Defect formation energy and outward shift of the neighbours for a set of antimony vacancies

Each row gives one of 15 antimony vacancies. The columns hold the defect formation energy and outward shift of the neighbours, as calculated with PET-MAD-S 1.6 in UPET 0.3.1.

| crystal | crystal structure | defect | defect formation energy (eV) | mean outward shift of neighbours (Å) |
|---|---|---|---|---|
| Tl3SbS3 | R3m | Sb vacancy, cell of 27 atoms | 3.215 | 1.12 |
| Sb4Te5Se | Cm | Sb vacancy (site 3 of 4), cell of 29 atoms | 1.301 | -0.03 |
| AlGa2Sb3 | Imm2 | Sb vacancy (next to 2 Al and 2 Ga), cell of 29 atoms | 3.556 | -0.09 |
| Sb3As | R-3m | Sb vacancy, +1.5% biaxial strain in the (0001) plane, cell of 31 atoms | 1.350 | 0.01 |
| LaAgSb2 | P4/nmm | Sb vacancy (8-fold site), cell of 31 atoms | 1.360 | -0.03 |
| SrCu2Sb2 | P4/nmm | Sb vacancy (5-fold site), cell of 29 atoms | 2.796 | -0.33 |
| GaAlSb2 | Pm | Sb vacancy (site 3 of 6), cell of 23 atoms | 3.798 | -0.20 |
| Sb2Se3 | – | Sb vacancy (6-fold site), sheet, cell of 29 atoms | 2.077 | 0.00 |
| Ni3Pt3Sb2 | P-4m2 | Sb vacancy (next to 8 Ni and 4 Pt), cell of 31 atoms | 1.608 | -0.09 |
| GaInSbAs | Pm | Sb vacancy (next to 1 Ga and 3 In), cell of 31 atoms | 1.648 | -0.29 |
| Hf2CuSb3 | P-4m2 | Sb vacancy (8-fold site), cell of 23 atoms | 3.010 | 0.01 |
| Mg6GaSb | Pmm2 | Sb vacancy, cell of 31 atoms | 1.342 | -0.08 |
| GaInSb2 | R3m | Sb vacancy (next to 1 Ga and 3 In), cell of 27 atoms | 2.029 | -0.30 |
| Al5GaSb6 | Pm | Sb vacancy (site 6 of 6), cell of 23 atoms | 3.837 | -0.17 |
| PtSb2 | Pa-3 | Sb vacancy, cell of 23 atoms | 2.555 | 0.00 |

These data show no clear trend of outward shift of the neighbours with defect formation energy. The defect formation energy is highest for the Sb vacancy in Al5GaSb6, with 3.837 eV. It is lowest for the Sb vacancy in Sb4Te5Se, with 1.301 eV. The mean defect formation energy is 3.730 eV for the 3 crystals that contain aluminium. It is 2.024 eV for the remaining ones.

All defects here carry no charge. Atoms are exchanged with the pure elements in computing their energies.